## Computed density of states near the Fermi level and lattice parameter b across crystals of space group Pm that contain nitrogen

For 11 crystals of space group Pm that contain nitrogen, the density of states near the Fermi level and lattice parameter b were calculated with PBE using Quantum ESPRESSO, and the results are given below.

```
crystal     DOS within 0.2 eV of the Fermi level (states/eV per atom)  b (Å)
In4SbAs2N                                                        0.12   4.21
Ti2Ta2CN                                                         0.50   3.07
Ti2Nb2CN                                                         0.48   3.10
Hf2Ti2CN                                                         0.56   3.21
Ga3InAs2N2                                                       0.13   3.69
Ga4SbAs2N                                                        0.10   3.92
Ta2WCN2                                                          0.14   2.90
Ti2V2CN                                                          0.59   2.97
Ti2Mo2CN                                                         0.59   2.97
Al4SbAs2N                                                        0.11   3.85
Nb4CN3                                                           0.45   3.10
```

The largest lattice parameter b in the table belongs to In4SbAs2N (4.21 Å), the smallest to Ta2WCN2 (2.90 Å). Where the lattice parameter b is larger, the density of states near the Fermi level is usually lower. Compare Hf2Ti2CN and Ta2WCN2: the lattice parameter b is 3.21 Å for Hf2Ti2CN and 2.90 Å for Ta2WCN2, yet the density of states near the Fermi level of Hf2Ti2CN, 0.56 states/eV per atom, is higher than that of Ta2WCN2, 0.14 states/eV per atom. For the 7 crystals that contain carbon, the mean lattice parameter b comes to 3.05 Å. The remaining crystals average 3.92 Å.